The table lists density of states near the Fermi level, defect formation energy and maximum shift of a host atom for 14 point defects in crystals that contain nickel, calculated at the PBEsol level with the unnamed plane-wave code.

| crystal | crystal structure | defect | DOS within 0.4 eV of the Fermi level (states/eV per atom) | defect formation energy (eV) | max. shift of a host atom (Å) |
|---|---|---|---|---|---|
| ZnFe2Ni3 | Pmmm | Fe-on-Ni antisite (next to 4 Fe, 4 Ni and 4 Zn), cell of 36 atoms | 0.796 | 0.515 | 0.026 |
| InNi3Sn2 | P6/mmm | In vacancy, cell of 35 atoms | 0.490 | 2.506 | 0.034 |
| Ni2Cu3AgSn2 | Pm | Ag-on-Sn antisite (site 1 of 2), cell of 32 atoms | 0.455 | 0.575 | 0.057 |
| NiMoP | P-62m | P vacancy (3-fold site), cell of 26 atoms | 0.643 | 3.291 | 0.091 |
| YNi2B2C | I4/mmm | Ni vacancy, cell of 29 atoms | 0.379 | 2.380 | 0.097 |
| FeNi4Pd2Pt | Pmm2 | Fe vacancy, −0.5% biaxial strain in the (010) plane, cell of 31 atoms | 1.181 | 1.878 | 0.116 |
| TiAl2NiCu4 | Pmmm | Ni-on-Al antisite (next to 2 Al, 8 Cu and 2 Ti), cell of 32 atoms | 0.623 | −0.062 | 0.121 |
| Ni2RuSi6 | Immm | Ru interstitial, cell of 37 atoms | 0.233 | −0.558 | 0.158 |
| Ni2AsP | C2/m | As vacancy, cell of 31 atoms | 0.506 | 1.000 | 0.183 |
| Ni2Pd3PtSi3 | Amm2 | Pd vacancy (site 2 of 2), cell of 35 atoms | 0.252 | 1.811 | 0.215 |
| NiBi | NiAs type | Bi-on-Ni antisite, cell of 32 atoms | 0.582 | 2.439 | 0.281 |
| Ni3S4 | Fd-3m | S-on-Ni antisite (4-fold site), cell of 28 atoms | 0.533 | 1.553 | 0.285 |
| Sr2Ni2SiGe | Pmm2 | Ni vacancy (next to 1 Ge and 2 Si), cell of 23 atoms | 0.781 | 1.063 | 0.330 |
| Al4NiPt3 | R3 | B interstitial, −0.5% biaxial strain in the (0001) plane, cell of 33 atoms | 0.196 | 2.103 | 0.437 |

In this set, maximum shifts of a host atom and densities of states near the Fermi level vary without any clear connection. Among these crystals, the largest maximum shift of a host atom belongs to the B interstitial in Al4NiPt3 and the smallest maximum shift of a host atom to the Fe-on-Ni antisite in ZnFe2Ni3.

The energies refer to neutral defects and to atoms taken from or returned to the pure elements.